The values in this table were calculated, not taken from elsewhere: densities for 19 crystals that contain nitrogen, from PBEsol+D3(BJ) runs in SIESTA. The mean atomic mass was not a result of the calculations but followed from the formula.

| crystal | density (g/cm³) | mean atomic mass (u) |
|---|---|---|
| H6CNF (R3m) | 1.18 | 5.67 |
| AlN (zinc blende) | 3.28 | 20.49 |
| BN (wurtzite) | 3.52 | 12.41 |
| GaInH6N2F6 (Cm) | 3.62 | 20.79 |
| MgGeN2 (R3m) | 4.33 | 31.24 |
| AlGa3P2N2 (Cmm2) | 4.47 | 40.76 |
| GaAlN2 (R3m) | 4.78 | 31.18 |
| Si3Sn3N8 (Pm) | 5.02 | 39.46 |
| Al3GaIn2N6 (Cm) | 5.31 | 38.70 |
| Ga3AlN4 (I-42m) | 5.48 | 36.52 |
| Sn3N4 (P6_3/m) | 5.87 | 58.88 |
| AlIn2N3 (Cmc2_1) | 6.11 | 49.77 |
| AlGa3In2N6 (Cm) | 6.11 | 45.82 |
| GaN (wurtzite) | 6.14 | 41.87 |
| AlIn5N6 (P3m1) | 6.48 | 57.09 |
| Ga2InN3 (Cm) | 6.49 | 49.38 |
| Ga2InN3 (Imm2) | 6.52 | 49.38 |
| ZnSnN2 (R3m) | 6.54 | 53.03 |
| GaIn3N4 (Pm) | 6.78 | 58.78 |

There was a general tendency for a higher mean atomic mass to go with a higher density. This did not hold for Sn3N4 compared with Ga2InN3 (Imm2). With a higher mean atomic mass of 58.88 u against 49.38 u, Sn3N4 still had a lower density, 5.87 g/cm³ against 6.52 g/cm³. Sn3N4 came out less dense than Ga2InN3 (Imm2) even though its atoms were heavier. This was because they took up more room, 16.6 Å³ per atom against 12.6 Å³, and density is the mean atomic mass divided by the volume per atom.

Some of these crystals exist only on paper, and calculations like these did not tell whether all of them can be made.